The values in the table were obtained from optB88-vdW calculations in SIESTA and cover the net spin moments per atom of 12 crystals of space group P4/mmm. The geometries came from an earlier relaxation with PBE. The mean atomic mass in the table was not a result of the calculations but followed from the formula of each crystal.

<table>
<tr><th>crystal</th><th>mean atomic mass (u)</th><th>net moment per atom (μB)</th></tr>
<tr><td>V3Hg8Pd</td><td>155.33</td><td>0.787</td></tr>
<tr><td>FeCo6Pt7</td><td>126.79</td><td>1.185</td></tr>
<tr><td>Fe2PdPt</td><td>103.30</td><td>1.668</td></tr>
<tr><td>V3Cd8Pd</td><td>96.54</td><td>0.740</td></tr>
<tr><td>Co2RhRu</td><td>80.46</td><td>0.599</td></tr>
<tr><td>Al2CoRh</td><td>53.95</td><td>0.043</td></tr>
<tr><td>La2FeCoO6</td><td>48.86</td><td>0.452</td></tr>
<tr><td>BeFeNi2</td><td>45.56</td><td>0.783</td></tr>
<tr><td>MnAl2Cu</td><td>43.11</td><td>0.543</td></tr>
<tr><td>CrMoC2</td><td>42.99</td><td>0.480</td></tr>
<tr><td>LaAl2FeO6</td><td>34.47</td><td>0.500</td></tr>
<tr><td>LaTiAl2O6</td><td>33.67</td><td>0.100</td></tr>
</table>

The net spin moment per atom ranged from 0.043 μB for Al2CoRh to 1.668 μB for Fe2PdPt, so these two crystals had the smallest and the largest net spin moment per atom in the set. Crystals with a higher mean atomic mass mostly had a larger net spin moment per atom as well. The tendency did not hold for Al2CoRh and LaAl2FeO6. Although the mean atomic mass of Al2CoRh was higher (53.95 u, compared with 34.47 u), its net spin moment per atom came out smaller (0.043 μB, compared with 0.500 μB). Among the crystals in the table, 3 contain palladium. Their mean net spin moment per atom came to 1.065 μB, while the remaining crystals averaged 0.521 μB.